For 12 crystals that contain oxygen, the band gaps were calculated with WC using GPAW, and the results are collected in the following table. Before these calculations, the structures had been relaxed with PBE. The mean atomic mass is derived from the composition given by the formula, not from any calculation.

```
crystal    structure  band gap (eV)  mean atomic mass (u)
ZnPb2O3         Immm            0.6                    88
TaSn2BiO6      Fm-3m            0.3                    72
Cu2IrOsO6        R-3            0.0                    61
BaTi2PbO6      Fm-3m            1.8                    54
Ag2O3           Fdd2            0.4                    53
CaHfAl2O6       Imm2            4.1                    37
AlGaCu2O4      P-3m1            1.2                    36
GeO2            Pbcn            1.2                    35
NaNbO3           R3c            2.8                    33
BaSi3GeO9      P-6c2            3.9                    31
Si2GeSnO8       P2/m            2.1                    31
SiGeO4          P6_3            4.2                    27
```

- Among the crystals in the table, SiGeO4 has the largest band gap, at 4.2 eV, and Cu2IrOsO6 the smallest, at 0.0 eV.
- Crystals with a larger band gap tend to have a lower mean atomic mass, although the relation is not strict.
- A case that does not fit is that of CaHfAl2O6 and Si2GeSnO8. The band gap is 4.1 eV for CaHfAl2O6 and 2.1 eV for Si2GeSnO8, and the mean atomic mass is 37 u and 31 u, so the crystal with the larger band gap here has the higher mean atomic mass.
- ZnPb2O3 and Cu2IrOsO6 also do not follow the tendency. Of the two, ZnPb2O3 has the larger band gap, 0.6 eV against 0.0 eV. Its mean atomic mass, however, is higher, at 88 u against 61 u for Cu2IrOsO6.